This table gives the band gap and net spin moment per atom of 7 crystals of space group R3. The values are results of calculations with r2SCAN in VASP. The crystal structures had been relaxed beforehand with PBE. Unlike the other columns, the mean atomic mass requires no calculation. The formula determines it.

| crystal | band gap (eV) | mean atomic mass (u) | net moment per atom (μB) |
|---|---|---|---|
| MnSnTe3 | 0.000 | 111 | 0.69 |
| CrAl3O6 | 3.297 | 23 | 0.30 |
| CrFe3O6 | 0.546 | 32 | 0.80 |
| Nb3CoAgMo3 | 0.000 | 92 | 0.27 |
| MnSnSe3 | 0.000 | 82 | 0.77 |
| FeNi2SbO6 | 0.833 | 39 | 0.50 |
| FeNi2AsO6 | 0.559 | 34 | 0.50 |

On the whole, the mean atomic mass is lower where the band gap is larger. This is a tendency, not a law. Compare FeNi2SbO6 and CrFe3O6. The band gap of FeNi2SbO6 is larger, at 0.833 eV against 0.546 eV. Yet its mean atomic mass is higher: 39 u against 32 u. The 4 crystals that contain oxygen have a mean band gap of 1.309 eV. For the others, the mean is 0.000 eV.